Results for sheets that contain antimony: minimum direct gap and ionisation energy

For 8 sheets that contain antimony, the table shows minimum direct gap and ionisation energy. These are results of PBE+D4 calculations run in VASP. Relaxation of the structures was done first, with PBE+D3(BJ).

```
crystal	form	minimum direct gap (eV)	ionisation energy (eV)
Bi3SbTe6	single layer	1.2	5.2
Sb2Te3	3 layers	0.3	4.6
Sb2Se3	2 layers	0.9	5.0
BiSbSe2I2	2 layers	1.4	5.7
Bi2Sb2Te3Se3	single layer	1.0	5.2
BiSbTe3	2 layers	0.5	4.8
BiSb3Te4Se2	single layer	1.0	5.0
BiSbS2I2	single layer	1.6	5.6
```

The minimum direct gap and the ionisation energy broadly rise together in this table. Not every pair follows the tendency. BiSbS2I2 has a larger minimum direct gap than BiSbSe2I2 (1.6 eV and 1.4 eV), but its ionisation energy is lower (5.6 eV and 5.7 eV). Of the crystals listed, BiSbSe2I2 has the highest ionisation energy (5.7 eV). The lowest belongs to Sb2Te3 (4.6 eV).